Comparing band gaps across crystals that contain magnesium

For 12 crystals that contain magnesium, the band gaps were calculated with PBE. The calculations were done in GPAW. The table shows the results. Before these calculations, all structures were relaxed with PBEsol. The mean atomic mass follows from the formula alone. No calculation was needed for it.

```
crystal             band gap (eV)  mean atomic mass (u)
Mg2ScTa (Pmm2)                0.0                  68.6
Sr2MgWSe6 (I4/m)              0.0                  85.7
MgZnHg3Te5 (Cm)               0.2                 132.9
MgCdS2 (P4/mmm)               0.2                  50.2
Mg3Zn2Se5 (Immm)              0.5                  59.9
MgGaInSnN4 (Pm)               0.6                  47.9
MgZn3Te4 (I-42m)              1.5                  91.4
MgSe (rock salt)              1.8                  51.6
MgZn3S4 (P3m1)                2.4                  43.6
MgTi2O5 (Cmcm)                2.9                  25.0
Sr2MgWO6 (Fm-3m)              2.9                  47.9
La2MgTiO6 (P2_1/c)            3.3                  44.6
```

The columns for band gap and mean atomic mass show a trend. The mean atomic mass mostly decreases as the band gap increases. Comparing MgZn3Te4 and MgCdS2 shows an exception. The band gap is larger for MgZn3Te4 (1.5 eV) than for MgCdS2 (0.2 eV). The mean atomic mass, however, is higher for MgZn3Te4 (91.4 u) than for MgCdS2 (50.2 u). I split the table into two groups. The 3 crystals that contain oxygen have a mean band gap of 3.0 eV. For the rest, the mean is 0.8 eV.